For 14 crystals of space group C2/m that contain tin we calculated the maximum zone-centre phonon frequency without LO shift, density, transverse speed of sound and Poisson's ratio with PET-OMat-S, using UPET, and collected the results in the table below.

| crystal | max. phonon at Γ, no LO shift (cm⁻¹) | density (g/cm³) | transverse speed of sound (km/s) | Poisson's ratio |
|---|---|---|---|---|
| Si5Sn | 487.87 | 3.171 | 3.9 | 0.23 |
| Na2CoSnO4 | 537.24 | 5.053 | 3.4 | 0.26 |
| V2NiSnO8 | 948.44 | 4.303 | 3.3 | 0.25 |
| Nb2NiSnO8 | 900.10 | 4.777 | 3.0 | 0.25 |
| Hf5SnN6 | 510.79 | 12.243 | 2.7 | 0.31 |
| Ta2NiSnO8 | 908.14 | 6.511 | 2.6 | 0.25 |
| Ge4Sn3S7 | 235.56 | 4.636 | 2.6 | 0.22 |
| MgCo2Sn2S2 | 462.10 | 5.922 | 2.4 | 0.27 |
| Ga2Ni3Sn2 | 263.79 | 7.896 | 2.3 | 0.30 |
| Ge4Sn3Se7 | 161.85 | 5.702 | 2.2 | 0.23 |
| In2Ni3Sn2 | 222.96 | 8.386 | 2.2 | 0.31 |
| ZrPt2SnS8 | 324.02 | 5.320 | 2.1 | 0.25 |
| Sn3Se2S | 190.21 | 5.634 | 2.0 | 0.30 |
| Cu3Au4PdSn4 | 183.21 | 11.414 | 1.4 | 0.38 |

Of the crystals listed, Si5Sn has the highest transverse speed of sound (3.9 km/s) and Cu3Au4PdSn4 the lowest (1.4 km/s). As a rule, the transverse speed of sound is higher where the maximum zone-centre phonon frequency without LO shift is higher. This is a tendency, not a strict law.

Ta2NiSnO8 and Si5Sn go against this tendency. Ta2NiSnO8 has the higher maximum zone-centre phonon frequency without LO shift of the two (908.14 cm⁻¹ against 487.87 cm⁻¹), yet its transverse speed of sound (2.6 km/s) is lower than that of Si5Sn (3.9 km/s). Down one group of the periodic table, with everything else unchanged, the transverse speed of sound falls step by step: V2NiSnO8 3.3 km/s, Nb2NiSnO8 3.0 km/s, Ta2NiSnO8 2.6 km/s.

Calculations of this kind do not tell us whether all of these crystals can actually be made. Some of them exist only on paper.